# Crystals of space group Pm that contain selenium: calculated volume per atom and formation energy

Using UPET 0.3.1 at the PET-OMat-S level, I obtained the volume per atom and formation energy for 9 crystals of space group Pm that contain selenium, as tabulated below. I list the mean atomic mass for reference. It follows from the chemical formula rather than from the calculations.

```
crystal        volume per atom (Å³)  formation energy (eV/atom)  mean atomic mass (u)
Zn4SeS3                       21.04                      −0.783                    55
Zn2SeS                        21.89                      −0.754                    60
Li2Sb2SeS3                    22.62                      −0.645                    54
Zn2Pb2Se3S                    25.04                      −0.482                   102
Cd2Pb2Se3S                    26.09                      −0.515                   114
Ge2Sn6Te2Se5S                 28.72                      −0.324                    96
Hg2Pb2Se3S                    30.24                      −0.325                   136
CdHg5Se6                      30.67                      −0.263                   132
Sn2Pb6Te3Se5                  31.68                      −0.470                   141
```

Crystals with a larger volume per atom tend to have a higher mean atomic mass as well. Compare Li2Sb2SeS3 and Zn4SeS3. The volume per atom of Li2Sb2SeS3 is larger (22.62 Å³ against 21.04 Å³), but its mean atomic mass is lower (54 u against 55 u), contrary to the tendency.

Along the series Zn2Pb2Se3S 25.04 Å³, Cd2Pb2Se3S 26.09 Å³, Hg2Pb2Se3S 30.24 Å³, the volume per atom rises at every step. I find a mean volume per atom of 22.66 Å³ for the 3 crystals that contain zinc, and of 28.34 Å³ for all others.

Whether all of these crystals can actually be made is not addressed by the calculations, and some of them exist only on paper.